# Comparing work function, density of states near the Fermi level and mean nearest-neighbour distance among films that contain rhodium

For 8 films that contain rhodium, we collect here the work function, density of states near the Fermi level and mean nearest-neighbour distance as calculated with PBEsol using Quantum ESPRESSO.

```
crystal        crystal structure                     film  work function (eV)  DOS within 0.2 eV of the Fermi level (states/eV per atom)  mean nearest-neighbour distance (Å)
Zr3Cu2Rh(100)               Cmmm                    6.8 Å                3.90                                                       1.25                                2.698
RhSn(001)                  P2_13                   10.3 Å                4.47                                                       0.54                                2.641
Rh3Te4(001)                 C2/m                   17.8 Å                4.78                                                       0.69                                2.609
LiAl2Rh(110)             Heusler                    8.5 Å                3.86                                                       0.44                                2.558
Al2RhRu(110)              P4/mmm                    4.2 Å                4.85                                                       1.01                                2.545
Zr2Rh(101)                I4/mcm                    4.2 Å                3.72                                                       1.24                                2.542
Cu3Rh(110)                     –  10 Å, Rh at the surface                4.95                                                       0.88                                2.514
Al4CuRh(100)                I422                    6.0 Å                4.36                                                       0.63                                2.462
```

At one end of the range sits Cu3Rh(110), with a work function of 4.95 eV. At the other end is Zr2Rh(101), with 3.72 eV. We find no consistent pattern linking the work function to the mean nearest-neighbour distance in this table.